Crystals of space group Pmm2 that contain oxygen: formation energy and band gap

Below are the formation energy and band gap of 12 crystals of space group Pmm2 that contain oxygen. The calculations used PBEsol as implemented in VASP 6.6.1. The column for mean atomic mass comes from the formula, not from the calculations.

```
crystal,formation energy (eV/atom),mean atomic mass (u),band gap (eV)
ZrTiSi2O8,-2.74,26.94,2.848
RbScSeO,-1.94,56.35,0.553
Ba2In2O5,-2.11,64.92,0.464
ReW3O12,-2.06,58.11,0.000
Ba2VFeO6,-2.44,47.74,0.000
HfTa3Se3O5,-1.97,86.52,0.000
HfTa3Se7O,-0.92,107.51,0.000
TiTlSeO,-1.32,86.80,0.000
Hf2NbGeO8,-2.81,54.21,0.000
Hf2NbVO8,-3.03,52.40,0.000
KTlSeO,-0.72,84.61,0.000
Sn4TeO7,-1.36,59.54,0.000
```

There is a tendency for the mean atomic mass to be higher when the formation energy is higher. RbScSeO and Ba2In2O5 go against this tendency. RbScSeO has the higher formation energy (-1.94 eV/atom against -2.11 eV/atom), yet its mean atomic mass is lower: 56.35 u against 64.92 u. The mean formation energy is -1.37 eV/atom among the 5 crystals that contain selenium and -2.36 eV/atom among the rest.

Band gaps calculated with PBEsol are usually smaller than measured ones. The calculations do not tell us if every crystal here can be made. Some of them have not been made and exist only on paper.